The transverse speed of sound and longitudinal speed of sound in this table rest on calculations with PBEsol in VASP 6.6.1 and cover 9 crystals of three elements.

| crystal | structure | transverse speed of sound (km/s) | longitudinal speed of sound (km/s) |
|---|---|---|---|
| InAuTe | P6_3/mmc | 1.060 | 2.40 |
| Hg4TeS3 | P-4m2 | 1.300 | 3.05 |
| Mg3Ag2Se4 | P-43m | 1.648 | 3.85 |
| Na4I3Cl | Pm-3m | 1.688 | 3.01 |
| GeSnS4 | I-4 | 1.710 | 2.95 |
| InCu4Pd | F-43m | 2.174 | 4.64 |
| Ba4Se3O | Pm-3m | 2.200 | 3.86 |
| NiMoSi | half-Heusler | 2.510 | 6.00 |
| Ga3AsN2 | Imm2 | 3.426 | 6.07 |

At 6.07 km/s, the longitudinal speed of sound of Ga3AsN2 is the highest in the table. The lowest longitudinal speed of sound belongs to InAuTe, with 2.40 km/s. The longitudinal speed of sound and the transverse speed of sound mostly rise together: a higher longitudinal speed of sound usually comes with a higher transverse speed of sound. Against the trend, the transverse speed of sound of Hg4TeS3 is lower than that of GeSnS4, 1.300 km/s against 1.710 km/s, although its longitudinal speed of sound is higher, 3.05 km/s against 2.95 km/s.